## Table of band gap, electron affinity and surface energy for films with (001) faces

Calculations with PBE, run in Quantum ESPRESSO, provide the band gap, electron affinity and surface energy of the 16 films with (001) faces below.

| crystal | crystal structure | film | band gap (eV) | electron affinity (eV) | surface energy (J/m²) |
|---|---|---|---|---|---|
| PtSnSe(001) | P2_13 | 12.7 Å | 0.4 | 4.63 | 0.74 |
| AlInO3(001) | C2/m | 11.7 Å | 0.9 | 5.41 | 1.38 |
| SrTe2(001) | Pa-3 | 15.9 Å | 1.5 | 3.49 | 0.22 |
| TiO2(001) | rutile | 7.4 Å | 1.5 | 4.15 | 1.57 |
| MgTiN2(001) | Pnma | 7.1 Å | 1.6 | 2.77 | 1.35 |
| CaSnO3(001) | Pnma | 5.6 Å | 1.8 | 3.48 | 1.01 |
| HfSnO4(001) | P2/c | 7.9 Å | 2.1 | 3.84 | 1.19 |
| ZrHfO4(001) | P2_1 | 15.8 Å | 2.9 | 1.64 | 2.02 |
| ZnF2(001) | rutile | 7.9 Å | 3.5 | 4.17 | 0.64 |
| HfO2(001) | I4_1/amd | 10.6 Å | 3.7 | 2.24 | 1.22 |
| ZrO2(001) | P2_1/c | 8.0 Å | 3.9 | 3.18 | 1.13 |
| NaBr(001) | rock salt | 6.0 Å | 4.3 | 2.25 | 0.11 |
| KBr(001) | rock salt | 10.1 Å | 4.3 | 1.64 | 0.10 |
| PbF2(001) | Pnma | 11.5 Å | 4.4 | 2.15 | 0.16 |
| BiF3(001) | Pnma | 7.6 Å | 4.4 | 3.29 | 0.36 |
| HfSiO4(001) | I4_1/a | 10.5 Å | 4.7 | 2.75 | 0.89 |

The table shows a tendency for the band gap to be smaller when the electron affinity is larger. Against the trend, the band gap of BiF3(001) is larger than that of ZrHfO4(001), 4.4 eV against 2.9 eV, although its electron affinity is larger, 3.29 eV against 1.64 eV. With electron affinities of 4.15 eV and 4.17 eV, TiO2(001) and ZnF2(001) are close in electron affinity. Their band gaps, 1.5 eV and 3.5 eV, are not.